Calculated values of gap between filled and empty levels and maximum atomic spin moment are tabulated for 10 point defects in crystals that contain calcium. The method is PBE and the program Quantum ESPRESSO 7.5.

| crystal | crystal structure | defect | gap between filled and empty levels (eV) | max. spin moment of an atom (μB) |
|---|---|---|---|---|
| Ca3PCl3 | Pm-3m | Cl vacancy, cell of 27 atoms | 0.534 | 0.0 |
| Ca4ZnO5 | I4/m | 8.33% Ga | 0.000 | 0.1 |
| CaSnF6 | R-3 | Ga-doped, cell of 32 atoms | 0.000 | 0.1 |
| CaZnF4 | I4_1/a | Zn vacancy, cell of 23 atoms | 0.027 | 0.2 |
| CaCN2 | R-3m | N-on-C antisite, cell of 32 atoms | 0.000 | 0.2 |
| CaF2 | I4/mmm | Cu interstitial, +1% biaxial strain in the (001) plane, cell of 25 atoms | 0.314 | 0.3 |
| Ca3PbF8 | Pm-3m | O-doped, cell of 24 atoms | 0.660 | 0.5 |
| BaCaW2O8 | I-4 | N-doped, cell of 24 atoms | 0.704 | 0.5 |
| CaLi3MnN3 | R-3 | Sb-doped, cell of 32 atoms | 0.000 | 1.9 |
| CaMnO3 | Pnma | 4.17% N | 0.069 | 2.3 |

No consistent trend connects the maximum atomic spin moment with the gap between filled and empty levels in the table.